I've put the minimum direct gaps of 12 crystals of space group P3m1 into the table below. The figures come from SCAN calculations run in VASP 6.6.1. For the geometries, I used structures that had been relaxed with PBE beforehand. I worked out the mean atomic mass from each formula, so it isn't a product of the calculations.

```
crystal	mean atomic mass (u)	minimum direct gap (eV)
MgZn2CdO4	41.4	0.3
ZnCdO2	52.4	0.3
Zn3CdO4	46.6	0.5
Zn3SnO4	47.4	0.7
AlBSbAs	58.6	1.0
SrSnO3	50.9	1.2
Zn5CdSeS5	56.5	1.6
CdZnS2	60.5	1.8
SrTiO3	36.7	2.3
SiC2	17.4	3.0
Si4GeC5	24.5	3.3
La2LuScO6	59.4	4.1
```

If you take the 6 crystals that contain zinc, their mean minimum direct gap comes to 0.9 eV, against 2.5 eV for the remainder. I can't see any clear relation between minimum direct gap and mean atomic mass in this table.